# Calculated net spin moments per atom of crystals of three elements

Calculated values of the net spin moments per atom are reported for 10 crystals of three elements. VASP was used throughout, with r2SCAN as the method. The mean atomic mass in the table is not a result of the calculations but follows directly from the chemical formula.

\begin{tabular}{lrr}
\hline
crystal & net moment per atom (μB) & mean atomic mass (u) \\
\hline
Co2NiIr (P4/mmm) & 1.38 & 92.19 \\
Co2MoGe (Heusler) & 1.00 & 71.61 \\
YFeO3 (P6\_3/mmc) & 1.00 & 38.55 \\
LuCo4B (P6/mmm) & 0.76 & 70.25 \\
VCo2Ge2 (I4/mmm) & 0.61 & 62.81 \\
SrRuO3 (Pnma) & 0.40 & 47.34 \\
Mg3FeB8 (Cmmm) & 0.25 & 17.94 \\
SrVO3 (cubic perovskite) & 0.20 & 37.31 \\
NiAsO4 (I4\_1md) & 0.17 & 32.94 \\
RbFeF3 (cubic perovskite) & 0.00 & 39.66 \\
\hline
\end{tabular}

A larger net spin moment per atom is generally accompanied by a higher mean atomic mass, although the trend is not strict. An exception is found for Mg3FeB8 and RbFeF3. The net spin moment per atom of Mg3FeB8 is larger (0.25 μB against 0.00 μB), yet its mean atomic mass is lower (17.94 u against 39.66 u). The net spin moment per atom ranges from 0.00 μB for RbFeF3 to 1.38 μB for Co2NiIr. The 4 crystals that contain cobalt have a mean net spin moment per atom of 0.94 μB, compared with 0.34 μB for the others.